Each row of the table is one of 15 films with (110) faces. The columns give the ionisation energy, minimum direct gap and electron affinity. These are results of HSE06@PBE calculations in GPAW. The atomic positions and cells had already been relaxed with LDA.

```
crystal,crystal structure,film,ionisation energy (eV),minimum direct gap (eV),electron affinity (eV)
MgCd3O4(110),–,"14 Å, Mg at the surface",6.23,1.5,4.75
GaSb(110),zinc blende,12.8 Å,4.72,1.4,3.76
Ta2O5(110),Cmmm,11.0 Å,7.69,4.8,3.44
AlN(110),zinc blende,4.6 Å,6.04,3.5,3.14
ZnTe(110),zinc blende,12.7 Å,5.55,2.7,2.96
MgZnO2(110),P4/mmm,8.4 Å,5.79,4.5,2.65
K2Se3(110),Cmc2_1,6.0 Å,4.76,2.3,2.47
MgO(110),zinc blende,8.0 Å,6.79,4.7,2.30
ZrO2(110),I4_1/amd,5.6 Å,7.86,5.9,2.00
Na2S(110),antifluorite,20.3 Å,5.37,3.5,2.00
SrO(110),rock salt,5.4 Å,4.02,2.5,1.55
LiSi2N3(110),Cmc2_1,9.1 Å,6.42,5.2,1.42
RbBr(110),CsCl type,16.8 Å,6.05,5.0,1.07
SrF2(110),fluorite,8.0 Å,8.35,7.6,0.78
KNaH2(110),–,"10 Å, K at the surface",4.48,4.0,0.68
```

- Crystals with a higher ionisation energy mostly have a larger minimum direct gap as well.
- Compare MgCd3O4(110) with KNaH2(110). MgCd3O4(110) has an ionisation energy of 6.23 eV, KNaH2(110) one of 4.48 eV. Still, MgCd3O4(110) has a smaller minimum direct gap, with 1.5 eV against 4.0 eV.
- The largest minimum direct gap in the table belongs to SrF2(110), at 7.6 eV. The smallest belongs to GaSb(110), at 1.4 eV.